### Crystals of space group P2_1/c that contain selenium: lattice parameter b, lattice parameter c and density

This table gives 6 crystals of space group P2_1/c that contain selenium and their lattice parameter b, lattice parameter c and density. All values come from LDA calculations run in VASP.

```
crystal,b (Å),c (Å),density (g/cm³)
SiSe2O6,6.4851,8.4821,4.20
GeSnSe4,6.5108,6.9605,5.64
ZrSe2,6.6387,6.4970,6.22
HfSe2,6.5954,6.4615,8.57
TaSeN,5.7235,5.6105,10.74
OsSbSe,6.2856,6.4024,11.03
```

Among these crystals, the density is highest for OsSbSe and lowest for SiSe2O6. The values are 11.03 g/cm³ and 4.20 g/cm³. Crystals with a larger lattice parameter c mostly have a lower density. OsSbSe goes against this tendency when set beside TaSeN. Its lattice parameter c is larger (6.4024 Å against 5.6105 Å). Its density is higher (11.03 g/cm³ against 10.74 g/cm³). The lattice parameter c is almost equal for ZrSe2 (6.4970 Å) and OsSbSe (6.4024 Å). The density is not: 6.22 g/cm³ against 11.03 g/cm³.